Each row holds one of 12 barium-doped crystals. The columns give distance to the site's neighbours, substitution energy and density of states near the Fermi level. The values come from calculations with r2SCAN in VASP.

```
crystal	crystal structure	defect	mean distance to neighbours (Å)	substitution energy (eV)	DOS within 0.4 eV of the Fermi level (states/eV per atom)
CsAgF3	I4/mcm	Ba-doped, cell of 30 atoms	2.9558	-4.26	0.293
LaIrSi3	I4mm	Ba-doped, cell of 25 atoms	3.3156	1.64	0.289
LaAl6	P4/nbm	Ba-doped, cell of 28 atoms	3.3164	1.50	0.273
SrPt2	cubic Laves	Ba-doped, cell of 24 atoms	3.3180	0.29	0.521
SrSi2	I4_1/amd	Ba-doped, cell of 30 atoms	3.3563	0.17	0.290
LaRu2P2	I4/mmm	Ba-doped, cell of 25 atoms	3.3925	0.92	0.471
LaPd2Ge2	I4/mmm	Ba-doped, cell of 25 atoms	3.3971	1.34	0.565
SrPd2As2	I4/mmm	Ba-doped, cell of 25 atoms	3.4119	0.11	0.424
SrAg2Ge2	I4/mmm	Ba-doped, cell of 25 atoms	3.4786	0.07	0.318
SrGa2	P6/mmm	Ba-doped, cell of 24 atoms	3.5082	0.14	0.384
SrCd	CsCl type	Ba-doped, cell of 32 atoms	3.5645	0.03	0.710
Rb	bcc	Ba-doped, cell of 32 atoms	4.9542	0.57	0.923
```

The distance to the site's neighbours is largest for Ba-doped Rb (4.9542 Å). It is smallest for Ba-doped CsAgF3 (2.9558 Å). In most pairs of crystals, the one with the higher density of states near the Fermi level also has the larger distance to the site's neighbours. The tendency fails for Ba-doped SrPt2 and Ba-doped SrAg2Ge2. The density of states near the Fermi level is 0.521 states/eV per atom for Ba-doped SrPt2 and 0.318 states/eV per atom for Ba-doped SrAg2Ge2. The distance to the site's neighbours is 3.3180 Å for Ba-doped SrPt2 and 3.4786 Å for Ba-doped SrAg2Ge2, so that of Ba-doped SrPt2 is smaller. Each defect is neutral. Atoms added or removed are taken from or given to the pure elements.